The table lists maximum zone-centre phonon frequency without LO shift, Young's modulus and volume per atom for 6 crystals that contain germanium, calculated with MACE-MPA-0 in MACE.

```
crystal       structure  max. phonon at Γ, no LO shift (cm⁻¹)  Young's modulus (GPa)  volume per atom (Å³)
Zr3Co3SiGe2         P-6                                 378.4                 208.02                15.427
Zr2HfSi2GeN8         Cm                                 812.0                 183.38                12.001
PtGe4            P4/nbm                                 168.4                  63.09                18.616
PdPtGe2            P4mm                                 203.6                  98.15                16.048
BaGeO3           P6_3mc                                 627.5                  67.95                14.946
NbGeO4             R-3m                                 562.0                 204.26                10.632
```

A higher maximum zone-centre phonon frequency without LO shift generally goes with a smaller volume per atom here, though not in every case. One exception: the maximum zone-centre phonon frequency without LO shift of Zr2HfSi2GeN8 is higher than that of NbGeO4, 812.0 cm⁻¹ against 562.0 cm⁻¹, yet its volume per atom, 12.001 Å³, is larger than 10.632 Å³. Volume per atom spans from 10.632 Å³ for NbGeO4 to 18.616 Å³ for PtGe4.